Maximum zone-centre phonon frequency without LO shift, band gap and mean nearest-neighbour distance across crystals of space group P4mm

Using GPAW with LDA, the maximum zone-centre phonon frequency without LO shift, band gap and mean nearest-neighbour distance were calculated for 6 crystals of space group P4mm, and the results are collected below.

```
crystal,"max. phonon at Γ, no LO shift (cm⁻¹)",band gap (eV),mean nearest-neighbour distance (Å)
CsKHI,643,2.7,2.915
Ti2InAg,271,0.0,2.773
Ba2ZrTiO6,767,2.4,2.119
MgHfO3,674,2.0,2.000
NaTi2BiO6,815,2.3,1.946
MgTiO3,798,2.9,1.864
```

Among the crystals listed, NaTi2BiO6 has the highest maximum zone-centre phonon frequency without LO shift (815 cm⁻¹) and Ti2InAg the lowest (271 cm⁻¹). In general, the mean nearest-neighbour distance is smaller where the maximum zone-centre phonon frequency without LO shift is higher, although the trend is not strict. The tendency does not hold for CsKHI compared with Ti2InAg. Although the maximum zone-centre phonon frequency without LO shift of CsKHI is higher, 643 cm⁻¹ as opposed to 271 cm⁻¹, its mean nearest-neighbour distance of 2.915 Å is larger than the 2.773 Å of Ti2InAg.

Whether all of these crystals can be made is not addressed by calculations of this type, and some of them are purely hypothetical.